Below are the lattice parameter b, density, transverse speed of sound and mean nearest-neighbour distance of 11 crystals of space group P-1 that contain oxygen. All values come from PET-OMat-S calculations run in UPET.

\begin{tabular}{lrrrr}
\hline
crystal & b (Å) & density (g/cm³) & transverse speed of sound (km/s) & mean nearest-neighbour distance (Å) \\
\hline
Y4Ti2MnCuO12 & 5.789 & 5.36 & 3.473 & 2.03 \\
Ir2WMoO8 & 5.629 & 9.52 & 3.012 & 2.01 \\
Hf2TiVO8 & 5.633 & 6.97 & 3.810 & 1.99 \\
HfTi2VO8 & 5.572 & 5.65 & 4.331 & 1.97 \\
CrCoPt2O4 & 5.034 & 10.58 & 2.976 & 1.96 \\
MgMnW2O8 & 5.797 & 6.73 & 3.045 & 1.92 \\
Ta2NiO6 & 7.563 & 7.38 & 2.498 & 1.86 \\
Li2CuMo2O8 & 5.478 & 4.54 & 3.025 & 1.86 \\
LiMn2CuO4 & 5.277 & 4.20 & 2.919 & 1.85 \\
WMoO6 & 5.403 & 5.56 & 2.587 & 1.81 \\
CaV4CuO12 & 6.999 & 3.26 & 2.781 & 1.78 \\
\hline
\end{tabular}

Of all entries, HfTi2VO8 has the highest transverse speed of sound (4.331 km/s) and Ta2NiO6 the lowest (2.498 km/s). Where the mean nearest-neighbour distance is larger, the transverse speed of sound is mostly higher too. Y4Ti2MnCuO12 and HfTi2VO8 go against this tendency. The mean nearest-neighbour distance of Y4Ti2MnCuO12 is larger (2.03 Å against 1.97 Å), yet its transverse speed of sound is lower: 3.473 km/s against 4.331 km/s. Averaged over the 3 crystals that contain titanium, the transverse speed of sound is 3.871 km/s. For the rest it is 2.855 km/s.